# Crystals that contain tantalum: mean nearest-neighbour distance, elastic constant C11 and Poisson's ratio

Here are 8 crystals that contain tantalum, with their mean nearest-neighbour distance, elastic constant C11 and Poisson's ratio as calculated with SevenNet-0 using SevenNet.

| crystal | structure | mean nearest-neighbour distance (Å) | C11 (GPa) | Poisson's ratio |
|---|---|---|---|---|
| Hf2Ti2TaN5 | R3m | 2.18 | 392 | 0.3571 |
| TaMoC2 | P4/mmm | 2.21 | 368 | 0.3973 |
| TaNbN | P3m1 | 2.18 | 360 | 0.3610 |
| TaCo2Ni | R-3m | 2.49 | 325 | 0.4005 |
| TaWMoP3 | R3 | 2.47 | 255 | 0.3637 |
| Li2TaSbO6 | R3 | 1.98 | 231 | 0.2204 |
| Sr2TaBiO6 | R-3 | 2.15 | 220 | 0.3420 |
| Ta3Cu2 | I4/mmm | 2.71 | 212 | 0.4421 |

Set side by side, the mean nearest-neighbour distances and elastic constants C11 in the table do not follow each other in any obvious way.